For 12 point defects in crystals that contain tin, the outward shift of the neighbours and maximum shift of a host atom were calculated with PBEsol, using the unnamed code, and the results are collected in the following table.

```
crystal      crystal structure                                                defect  mean outward shift of neighbours (Å)  max. shift of a host atom (Å)
CuAgHgSnTe4                I-4                   Hg-on-Cu antisite, cell of 32 atoms                                   0.2                            0.3
Si2Ge3Sn                  P3m1     Sn-on-Ge antisite (site 1 of 6), cell of 48 atoms                                   0.1                            0.2
Si3Ge5Sn2                 Imm2     Ge-on-Si antisite (site 1 of 2), cell of 30 atoms                                   0.0                            0.0
CuAu5Sn6                  C2/m           Sn vacancy (next to 6 Au), cell of 35 atoms                                   0.0                            0.1
SnPb5Se2S4                Cmmm     Sn-on-Se antisite (site 1 of 2), cell of 24 atoms                                   0.0                            0.1
LiMg14Sn                  Amm2     Li-on-Mg antisite (site 7 of 7), cell of 32 atoms                                   0.0                            0.0
SnO2                      Pbcn                           O vacancy, cell of 47 atoms                                  -0.1                            0.2
Sn3Te2Se                 P-3m1           Sn vacancy (next to 6 Te), cell of 23 atoms                                  -0.1                            0.2
SnSe                 rock salt                          Se vacancy, cell of 31 atoms                                  -0.2                            0.4
SnSiO4                      Pc             O vacancy (site 2 of 4), cell of 23 atoms                                  -0.2                            0.8
CdSn4Se5                  I4/m  Se vacancy (next to 1 Cd and 5 Sn), cell of 29 atoms                                  -0.3                            1.6
SiGe6Sn5                  P31m            Sn vacancy (site 2 of 2), cell of 35 atoms                                  -0.7                            2.3
```

The maximum shift of a host atom and the outward shift of the neighbours are seen to move in opposite directions in most cases, so that crystals with a larger maximum shift of a host atom tend to show a smaller outward shift of the neighbours. If the Hg-on-Cu antisite in CuAgHgSnTe4 is compared with the Ge-on-Si antisite in Si3Ge5Sn2, the tendency is seen to be reversed. The maximum shift of a host atom of the Hg-on-Cu antisite in CuAgHgSnTe4 (0.3 Å) is larger than that of the Ge-on-Si antisite in Si3Ge5Sn2 (0.0 Å), whereas its outward shift of the neighbours (0.2 Å) is larger than that of the Ge-on-Si antisite in Si3Ge5Sn2 (0.0 Å).